Crystals of space group Im-3m and their Poisson's ratio, elastic constant C44, elastic constant C11 and volume per atom

We calculated the Poisson's ratio, elastic constant C44, elastic constant C11 and volume per atom of 14 crystals of space group Im-3m with MACE-MPA-0, using MACE 0.3.16, and the results are collected in the table.

| crystal | Poisson's ratio | C44 (GPa) | C11 (GPa) | volume per atom (Å³) |
|---|---|---|---|---|
| Cs4SnPb3Br12 | 0.3239 | 4.60 | 44.0 | 42.92 |
| Cs4GePb3Br12 | 0.3117 | 5.47 | 44.1 | 41.55 |
| AgTe3 | 0.3192 | 11.25 | 101.3 | 28.97 |
| Ca3Cd8 | 0.3177 | 22.28 | 50.3 | 26.34 |
| Ca3Au8 | 0.3887 | 16.69 | 47.9 | 23.32 |
| Ca3Cu8 | 0.2857 | 33.83 | 97.6 | 17.32 |
| Ta3Mo5 | 0.3541 | 63.66 | 494.6 | 16.58 |
| CoW7 | 0.3260 | 134.68 | 434.8 | 15.55 |
| Hf4Ni7Ge6 | 0.2802 | 78.18 | 266.5 | 14.51 |
| V7Pt | 0.3667 | 59.80 | 294.8 | 13.57 |
| Mn3FeRu12 | 0.2534 | 187.27 | 400.2 | 13.47 |
| V7Cu | 0.3619 | 52.91 | 227.6 | 13.07 |
| Ti4Co7Si6 | 0.2364 | 127.29 | 311.7 | 12.17 |
| Fe4Co3Ni | 0.3072 | 140.91 | 257.0 | 11.67 |

Of all the crystals listed, Cs4SnPb3Br12 has the largest volume per atom (42.92 Å³) and Fe4Co3Ni the smallest (11.67 Å³). There is an inverse tendency here: a larger volume per atom usually comes with a lower elastic constant C44. CoW7 does not fit this tendency: its volume per atom is larger than that of V7Cu (15.55 Å³ against 13.07 Å³), yet its elastic constant C44 is higher (134.68 GPa against 52.91 GPa). A second exception concerns Mn3FeRu12 and Ti4Co7Si6. Mn3FeRu12 has the larger volume per atom, 13.47 Å³ against 12.17 Å³, yet its elastic constant C44 is higher than that of Ti4Co7Si6, 187.27 GPa against 127.29 GPa. If we separate out the 3 crystals that contain cobalt, their mean volume per atom is 13.13 Å³, against 22.87 Å³ for the rest.